Substitution energy, distance to the site's neighbours and change in volume per atom across tin-doped crystals

Here 9 tin-doped crystals appear with their substitution energy, distance to the site's neighbours and change in volume per atom, each computed with r2SCAN+D3(BJ) using the unnamed plane-wave code.

```
crystal,crystal structure,defect,substitution energy (eV),mean distance to neighbours (Å),change in volume (%)
SbTe,P-3m1,"Sn-doped, cell of 48 atoms",-0.4,3.11,-0.570
InPd3,I4/mmm,"Sn-doped, cell of 32 atoms",-0.1,2.81,0.011
BaSi2,P4_332,"Sn-doped, cell of 48 atoms",0.0,2.64,1.315
GeBiTe3,P-31m,"Sn-doped, cell of 30 atoms",0.2,3.12,-1.787
InHg,R-3m,"Sn-doped, +2.4% biaxial strain in the (0001) plane, cell of 32 atoms",0.3,3.03,-0.208
GeO2,P4_2/mnm,"Sn-doped, cell of 48 atoms",0.4,2.01,1.823
GaInAs2,R3m,"Sn-doped, cell of 28 atoms",1.2,2.69,2.534
SiS2,Ibam,"Sn-doped, cell of 48 atoms",1.5,2.38,1.423
WS2,P6_3/mmc,"Sn-doped, cell of 24 atoms",5.4,2.51,3.432
```

The substitution energy peaks at 5.4 eV for Sn-doped WS2 and bottoms out at -0.4 eV for Sn-doped SbTe. The table shows a tendency for the change in volume per atom to increase with the substitution energy. Sn-doped GeBiTe3 breaks the pattern relative to Sn-doped InPd3. Its substitution energy is higher (0.2 eV against -0.1 eV), and still its change in volume per atom is smaller (-1.787 % against 0.011 %). We treat the defects as neutral and take the pure elements as the source and sink of exchanged atoms.